Calculations with rSCAN in VASP 6.6.1 supplied the band gaps for the 6 crystals that contain oxygen listed here. Relaxation of the crystal structures preceded these calculations and was carried out with LDA. No calculation was needed for the mean atomic mass, which is fixed by the composition of each crystal.

```
crystal    structure  mean atomic mass (u)  band gap (eV)
Ni2PdPtO4       C2/m                    60           0.00
SrNbTeO2      P4/mmm                    68           0.00
NaBiO3           R3c                    56           0.90
Ba2HfTiO6     P4/mmm                    60           2.82
Ga2O3           R-3c                    37           3.72
Hf2SiGeO8        I-4                    49           5.27
```

Where the band gap is larger, the mean atomic mass is generally lower. One departure from the rule concerns Ba2HfTiO6 and NaBiO3. Although Ba2HfTiO6 has the larger band gap (2.82 eV, compared with 0.90 eV), its mean atomic mass of 60 u is higher than the 56 u of NaBiO3.